Listed here are 13 crystals that contain nitrogen with their maximum zone-centre phonon frequency without LO shift and mean nearest-neighbour distance, all calculated at the PBEsol level using the unnamed code.

```
crystal	max. phonon at Γ, no LO shift (cm⁻¹)	mean nearest-neighbour distance (Å)
Mg2SiGeN4 (I-4)	806.86	1.85
Sc2GaInN4 (R-3m)	628.65	2.21
ZrMo3N4 (P-6m2)	660.62	2.18
HfTiN2 (R3m)	552.02	2.01
ThLi2N2 (P-3)	559.67	2.10
MgSc2N (P6_3/mmc)	483.25	2.45
HfTi2MoN4 (I-4m2)	599.59	2.11
AlGa2In3N6 (P31m)	691.69	1.97
GaIn3N4 (Cm)	616.79	2.05
Th2TeN2 (I4/mmm)	539.63	2.57
MgZrN2 (P3m1)	662.71	2.08
Sr2N (R-3m)	359.04	2.58
YTi2N (P6_3/mmc)	567.52	2.33
```

On the whole, the mean nearest-neighbour distance is smaller where the maximum zone-centre phonon frequency without LO shift is higher. Not every pair fits. Sc2GaInN4 has a maximum zone-centre phonon frequency without LO shift of 628.65 cm⁻¹ and HfTiN2 one of 552.02 cm⁻¹, yet the mean nearest-neighbour distance of Sc2GaInN4 (2.21 Å) is larger than that of HfTiN2 (2.01 Å). Of these crystals, Mg2SiGeN4 has the highest maximum zone-centre phonon frequency without LO shift, at 806.86 cm⁻¹, whilst Sr2N has the lowest maximum zone-centre phonon frequency without LO shift, at 359.04 cm⁻¹.